### A table of work function and surface energy for films with (010) faces

Below are the work function and surface energy of 7 films with (010) faces. All values were calculated with PBEsol in Quantum ESPRESSO.

```
crystal         crystal structure    film  work function (eV)  surface energy (J/m²)
RbHfAgTe3(010)             P2_1/m   6.2 Å                 4.3                   0.47
TiSi(010)                    Cmmm   8.2 Å                 3.7                   1.40
W2Si3Ge(010)                 Amm2   9.1 Å                 4.4                   2.35
Na6ZnSn2(010)                C2/m   5.4 Å                 2.4                   0.32
Pb2TeSe(010)               Pmc2_1  22.6 Å                 3.6                   0.26
Mo2C(010)                    Pbcn   9.0 Å                 4.2                   3.38
TiMoSi2(010)                P-6m2   8.8 Å                 3.7                   2.27
```

As a tendency, the surface energy increases with the work function, so crystals with a larger work function mostly show a higher surface energy. An exception is RbHfAgTe3(010), whose work function of 4.3 eV is larger than that of TiMoSi2(010) (3.7 eV), while its surface energy, 0.47 J/m², is lower than that of TiMoSi2(010), 2.27 J/m².